**Mercury-doped crystals: computed substitution energy, distance to the site's neighbours and change in volume per atom**

We calculate the substitution energy, distance to the site's neighbours and change in volume per atom of 14 mercury-doped crystals with PET-OMat-S, using UPET, and collect the results in the table below.

\begin{tabular}{lrrrrr}
\hline
crystal & crystal structure & defect & substitution energy (eV) & mean distance to neighbours (Å) & change in volume (\%) \\
\hline
Al2GaInN4 & P-42m & Hg-doped, cell of 32 atoms & 5.834 & 2.29 & 3.3 \\
In2O3 & R-3c & Hg-doped, cell of 30 atoms & 4.402 & 2.38 & 1.5 \\
Ga3InP4 & R3m & Hg-doped, +3\% biaxial strain in the (0001) plane, cell of 32 atoms & 1.564 & 2.55 & 0.6 \\
Zn2Al3 & Immm & Hg-doped, cell of 35 atoms & 0.511 & 2.93 & 1.5 \\
GaIn3As4 & R3m & Hg-doped, cell of 32 atoms & 1.026 & 2.68 & 1.0 \\
InCuSe2 & I-42d & Hg-doped, cell of 32 atoms & 0.926 & 2.69 & -0.1 \\
NbAl3 & I4/mmm & Hg-doped, cell of 36 atoms & 1.237 & 2.88 & 1.0 \\
TaAlCo2 & Heusler & Hg-doped, cell of 32 atoms & 2.289 & 2.67 & 1.3 \\
VGaC2 & Cm & Hg-doped, cell of 40 atoms & 2.629 & 2.30 & 1.5 \\
Al5SbAs4 & R3m & Hg-doped, cell of 40 atoms & 1.354 & 2.67 & 0.9 \\
CdTe & zinc blende & Hg-doped, cell of 32 atoms & 0.632 & 2.88 & 0.1 \\
Y2ScInN4 & I-4m2 & Hg-doped, cell of 32 atoms & 2.563 & 2.50 & 0.8 \\
InGaZnO4 & R3m & Hg-doped, cell of 28 atoms & 5.403 & 2.18 & 3.6 \\
Al2In3AsP4 & Cm & Hg-doped, cell of 30 atoms & 1.151 & 2.59 & 0.0 \\
\hline
\end{tabular}

The substitution energy is highest for Hg-doped Al2GaInN4, at 5.834 eV, and lowest for Hg-doped Zn2Al3, at 0.511 eV. The table shows a tendency for the substitution energy to decrease as the distance to the site's neighbours increases. Hg-doped NbAl3 departs from this tendency. Its distance to the site's neighbours is larger than that of Hg-doped GaIn3As4 (2.88 Å against 2.68 Å), but its substitution energy is higher (1.237 eV against 1.026 eV). Hg-doped Al2GaInN4 and Hg-doped VGaC2 have nearly the same distance to the site's neighbours (2.29 Å and 2.30 Å), but clearly different values of the substitution energy (5.834 eV and 2.629 eV). We treat all defects as neutral and compute their energies for atoms exchanged with the pure elements.